Crystals that contain arsenic: effective hole mass and effective electron mass

For 17 crystals that contain arsenic, the effective hole mass and effective electron mass were calculated in VASP with r2SCAN. The results are tabulated here. Geometries come from an earlier relaxation with PBEsol. Unlike the other columns, the mean atomic mass follows directly from the formula.

```json
[
  {"crystal": "AlGa2In2As5", "structure": "Cm", "hole mass (mₑ)": 0.12, "mean atomic mass (u)": 77.1, "electron mass (mₑ)": 0.05},
  {"crystal": "Ga3In2As3P2", "structure": "Imm2", "hole mass (mₑ)": 0.13, "mean atomic mass (u)": 72.6, "electron mass (mₑ)": 0.06},
  {"crystal": "Ga5As4P", "structure": "R3m", "hole mass (mₑ)": 0.14, "mean atomic mass (u)": 67.9, "electron mass (mₑ)": 0.08},
  {"crystal": "AlGaInAs3", "structure": "Imm2", "hole mass (mₑ)": 0.15, "mean atomic mass (u)": 72.7, "electron mass (mₑ)": 0.07},
  {"crystal": "Ga3AlAs4", "structure": "R3m", "hole mass (mₑ)": 0.15, "mean atomic mass (u)": 67.0, "electron mass (mₑ)": 0.07},
  {"crystal": "In6AsP5", "structure": "C222", "hole mass (mₑ)": 0.15, "mean atomic mass (u)": 76.6, "electron mass (mₑ)": 0.07},
  {"crystal": "Ga5As2P3", "structure": "R3m", "hole mass (mₑ)": 0.19, "mean atomic mass (u)": 59.1, "electron mass (mₑ)": 0.20},
  {"crystal": "Al3Ga4SbAs6", "structure": "I-4m2", "hole mass (mₑ)": 0.19, "mean atomic mass (u)": 66.5, "electron mass (mₑ)": 0.10},
  {"crystal": "AlIn2AsP2", "structure": "Cm", "hole mass (mₑ)": 0.23, "mean atomic mass (u)": 65.6, "electron mass (mₑ)": 0.11},
  {"crystal": "PdAs2", "structure": "C2/c", "hole mass (mₑ)": 0.23, "mean atomic mass (u)": 85.4, "electron mass (mₑ)": 0.21},
  {"crystal": "Al5Sb2As3", "structure": "Cm", "hole mass (mₑ)": 0.33, "mean atomic mass (u)": 60.3, "electron mass (mₑ)": 0.34},
  {"crystal": "MgSiAs2", "structure": "Pna2_1", "hole mass (mₑ)": 0.33, "mean atomic mass (u)": 50.6, "electron mass (mₑ)": 0.40},
  {"crystal": "Li5AsO", "structure": "F-43m", "hole mass (mₑ)": 0.34, "mean atomic mass (u)": 17.9, "electron mass (mₑ)": 0.17},
  {"crystal": "AlCuAsCl", "structure": "R3m", "hole mass (mₑ)": 0.40, "mean atomic mass (u)": 50.2, "electron mass (mₑ)": 0.24},
  {"crystal": "ScBAsP", "structure": "R3m", "hole mass (mₑ)": 0.52, "mean atomic mass (u)": 40.4, "electron mass (mₑ)": 0.52},
  {"crystal": "PbSbAsO6", "structure": "P-31c", "hole mass (mₑ)": 0.65, "mean atomic mass (u)": 55.5, "electron mass (mₑ)": 0.39},
  {"crystal": "Fe2SbAsS2", "structure": "P2_1", "hole mass (mₑ)": 1.15, "mean atomic mass (u)": 62.1, "electron mass (mₑ)": 4.34}
]
```

Fe2SbAsS2 has the largest effective hole mass in the table (1.15 mₑ), and AlGa2In2As5 has the smallest effective hole mass (0.12 mₑ). Where the effective hole mass is larger, the effective electron mass is usually larger too. One case against the trend: for AlCuAsCl the effective hole mass is 0.40 mₑ and the effective electron mass is 0.24 mₑ, for MgSiAs2 the effective hole mass is 0.33 mₑ and the effective electron mass is 0.40 mₑ. The larger effective hole mass here comes with the smaller effective electron mass.